For 9 crystals with the rock-salt structure, we calculated the minimum direct gaps with B3LYP, using PySCF, and the results are collected in the table below. The calculations start from structures that had already been relaxed with PBEsol. Unlike the other columns, the mean atomic mass comes from the formula rather than from the calculations.

\begin{tabular}{lrr}
\hline
crystal & minimum direct gap (eV) & mean atomic mass (u) \\
\hline
KCl & 6.923 & 37 \\
RbCl & 6.625 & 60 \\
RbBr & 5.918 & 83 \\
RbI & 5.269 & 106 \\
SrS & 4.787 & 60 \\
BaS & 3.758 & 85 \\
BaSe & 3.503 & 108 \\
PbTe & 1.627 & 167 \\
PbSe & 1.123 & 143 \\
\hline
\end{tabular}

As a rule, though not without exceptions, a larger minimum direct gap goes along with a lower mean atomic mass in this set. The trend does not hold for RbBr and SrS. Although the minimum direct gap of RbBr, 5.918 eV, is larger than that of SrS, 4.787 eV, its mean atomic mass is higher, at 83 u against 60 u.

Of all the entries, KCl reaches the largest minimum direct gap, 6.923 eV, whereas PbSe shows the smallest, 1.123 eV. Going down the group in the series RbCl 6.625 eV, RbBr 5.918 eV, RbI 5.269 eV, each replacement lowers the minimum direct gap. The 3 crystals that contain rubidium have a mean minimum direct gap of 5.937 eV, while the others average 3.620 eV.